Calculated minimum direct gaps of crystals that contain nitrogen

For this exercise I calculated the minimum direct gaps of 17 crystals that contain nitrogen with PBE0@PBE, running GPAW 26.7.0, and collected the results in the table below. Before these calculations, I relaxed the crystal structures with a different method, PBEsol. I did not calculate the mean atomic mass. It comes directly from the chemical formula.

```
crystal            minimum direct gap (eV)  mean atomic mass (u)
Ca6SbPN2 (P4/mmm)                      2.2                  42.1
Ge3Sn3N8 (R-3m)                        2.3                  49.0
Al2GaInN4 (P3m1)                       2.7                  36.8
Hf2SiN4 (Imma)                         3.3                  63.0
GaN (NiAs type)                        3.6                  41.9
InAlN2 (P2/m)                          3.7                  42.5
ZrSi2N4 (P2_1/m)                       4.0                  29.1
Y2AlN3 (P6_3mc)                        4.0                  41.1
Ge3N4 (Fd-3m)                          4.1                  39.1
InAlN2 (R-3m)                          4.2                  42.5
NaNF6 (Fm-3m)                          5.2                  18.9
GaAl3N4 (P-4m2)                        5.2                  25.8
Al2GaN3 (Cm)                           5.3                  27.6
MgSiN2 (I-42d)                         5.6                  20.1
Ge2CN4 (Aea2)                          5.7                  30.5
SrHfC3N6 (R3)                          5.8                  35.1
AlBN2 (R3m)                            6.0                  16.5
```

As a rule, where the mean atomic mass is higher, the minimum direct gap is smaller. Among the exceptions I count InAlN2 (R-3m) and Al2GaInN4. Here the crystal with the higher mean atomic mass, InAlN2 (R-3m) (42.5 u against 36.8 u), has the larger minimum direct gap (4.2 eV against 2.7 eV). The same happens with SrHfC3N6 and NaNF6. Although the mean atomic mass of SrHfC3N6 is higher than that of NaNF6 (35.1 u and 18.9 u), the minimum direct gap of SrHfC3N6 is larger: 5.8 eV compared with 5.2 eV.